**Calculated net spin moment per atom, Fermi velocity and density of states near the Fermi level of crystals that contain oxygen**

So far I have finished 6 crystals that contain oxygen. The table shows their net spin moment per atom, Fermi velocity and density of states near the Fermi level, all calculated with PBE in FLEUR.

```
crystal  structure  net moment per atom (μB)  mean Fermi velocity (×10⁵ m/s)  DOS within 0.2 eV of the Fermi level (states/eV per atom)
MnO2      fluorite                       1.0                           3.332                                                       0.32
MnO      rock salt                       2.4                           3.459                                                       0.45
NiO      rock salt                       0.9                           2.814                                                       0.52
LiCoO2      P4/mmm                       0.6                           3.312                                                       0.57
V2CO        P4/mmm                       0.2                           3.137                                                       0.82
VO       rock salt                       0.9                           3.084                                                       1.31
```

- I find the largest net spin moment per atom for MnO, at 2.4 μB, and the smallest net spin moment per atom for V2CO, at 0.2 μB.
- On the whole, a smaller net spin moment per atom is mostly found in the crystals whose density of states near the Fermi level is higher.
- I note an exception in VO compared with LiCoO2: its density of states near the Fermi level is higher (1.31 states/eV per atom versus 0.57 states/eV per atom), while its net spin moment per atom is larger (0.9 μB versus 0.6 μB).